**Calculated mean nearest-neighbour distance, minimum direct gap and density of crystals that contain selenium**

Calculations with RPBE in SIESTA gave the mean nearest-neighbour distance, minimum direct gap and density shown here for 12 crystals that contain selenium. Calculations of this kind do not show whether all of these crystals can be made. Some exist only on paper.

| crystal | mean nearest-neighbour distance (Å) | minimum direct gap (eV) | density (g/cm³) |
|---|---|---|---|
| Cd3SnSe2S2 (P3m1) | 2.68 | 1.0 | 4.584 |
| PbSe (zinc blende) | 3.03 | 1.4 | 5.552 |
| ZnCdSeS (R3m) | 2.46 | 1.3 | 4.683 |
| MgZnSeS (R3m) | 2.45 | 2.0 | 3.413 |
| MgCdSe2 (P3m1) | 2.65 | 1.5 | 4.165 |
| Cd3HgSe2S2 (P3m1) | 2.63 | 0.4 | 5.479 |
| Cd2SeS (P-4m2) | 2.63 | 0.9 | 4.894 |
| MgSeO4 (Cmcm) | 1.78 | 2.3 | 3.447 |
| Pb2SeS (R-3m) | 3.08 | 0.7 | 7.299 |
| CdPbTeSe (P3m1) | 2.87 | 1.3 | 5.312 |
| Zn2CdHgSe4 (P3m1) | 2.60 | 0.2 | 5.528 |
| CdPb2Se3 (P-3m1) | 3.05 | 0.8 | 7.216 |

The largest minimum direct gap in the table belongs to MgSeO4 (2.3 eV), the smallest minimum direct gap to Zn2CdHgSe4 (0.2 eV). A higher density mostly goes with a smaller minimum direct gap in this set.

The tendency does not hold in every case. Compare PbSe and Cd2SeS: the former has the higher density (5.552 g/cm³ against 4.894 g/cm³), but its minimum direct gap is larger (1.4 eV against 0.9 eV). Splitting the table into the 3 crystals that contain magnesium and the rest gives a mean minimum direct gap of 1.9 eV for the first group and 0.9 eV for the second.